Table of formation energies for crystals of space group P-6m2 that contain tin

For 10 crystals of space group P-6m2 that contain tin, the formation energies were calculated with r2SCAN using VASP 6.6.1, and the results are collected in the following table. Unlike the other columns, the mean atomic mass is not calculated but is fixed by the chemical formula.

| crystal | formation energy (eV/atom) | mean atomic mass (u) |
|---|---|---|
| CuAu2Sn3 | -0.098 | 135.60 |
| La2Cu2SnPb | -0.610 | 121.80 |
| Cu2AuSn | 0.103 | 110.69 |
| GaAg6Sn | 0.027 | 104.46 |
| InNiSn2 | -0.026 | 102.73 |
| Ni3Ag3Sn2 | 0.123 | 92.14 |
| Cr6GeSn | 0.402 | 62.91 |
| In2CdSnO6 | -1.512 | 55.68 |
| MgIn2SnO6 | -1.919 | 46.86 |
| Mg6AlSn | -0.045 | 36.44 |

Of all the entries, MgIn2SnO6 shows the lowest formation energy and Cr6GeSn the highest, with values of -1.919 eV/atom and 0.402 eV/atom respectively. In this table, the mean atomic mass and the formation energy show no clear relation to each other. Averaged over the 3 crystals that contain indium, the formation energy is -1.152 eV/atom. For the remaining crystals the mean is -0.014 eV/atom.